I computed maximum atomic spin moment and elastic constant C11 for 6 crystals that contain oxygen with PBEsol, using VASP. The results are in the table.

```
crystal    structure  max. spin moment of an atom (μB)  C11 (GPa)
Gd2O3          P-4m2                             6.767     189.10
Ba2NiMoO6      Fm-3m                             1.563     227.52
Ba2VSbO6      P4/mmm                             1.301     276.53
Ba2TiRuO6      Fm-3m                             1.310     338.51
Sr2HfFeO6      Fm-3m                             1.655     369.85
NiP2O6         P-31m                             1.632     525.60
```

There is no obvious link between the elastic constant C11 and the maximum atomic spin moment in these data.